# Computed elastic constant C12, minimum optical phonon frequency and volume per atom for a set of crystals of three elements

Listed below are 16 crystals of three elements with their elastic constant C12, minimum optical phonon frequency and volume per atom, as obtained from PET-MAD-S 1.6 calculations in UPET 0.3.1.

| crystal | C12 (GPa) | min. optical phonon at Γ (cm⁻¹) | volume per atom (Å³) |
|---|---|---|---|
| VWN (P4/nmm) | 270.36 | 76.86 | 11.0 |
| TaNbP2 (P4/mmm) | 232.59 | -195.14 | 16.2 |
| NbPdGe (P4/nmm) | 167.69 | 88.33 | 16.6 |
| TiAl6W (P4/mmm) | 122.87 | 131.79 | 15.1 |
| Cu2AuBi (F-43m) | 105.04 | 47.12 | 17.9 |
| Ga3SbN4 (P3m1) | 94.96 | 49.41 | 13.0 |
| Ag4AsH (R-3m) | 91.72 | -522.28 | 15.9 |
| Cu2Hg3Pt3 (P4mm) | 88.44 | 38.25 | 16.7 |
| AuHgH3 (cubic perovskite) | 84.28 | -243.76 | 11.4 |
| Ta3VC4 (Pm-3m) | 76.97 | -26.66 | 10.7 |
| La3Pt3As4 (I-43d) | 66.04 | 48.36 | 22.2 |
| Hf2AlCu (Heusler) | 65.51 | 98.15 | 17.6 |
| Si6SnC (R3m) | 58.65 | 120.23 | 18.7 |
| Cd4HgTe5 (R3m) | 31.10 | 10.99 | 35.3 |
| GaAlSb2 (P-4m2) | 20.31 | 57.81 | 29.2 |
| K6MgTe4 (P6_3mc) | 12.81 | 38.40 | 40.2 |

The volume per atom and the minimum optical phonon frequency appear to be unrelated for the crystals listed here.

A negative value in the frequency column is to be read as an imaginary frequency. It follows that the structure is not stable in this form.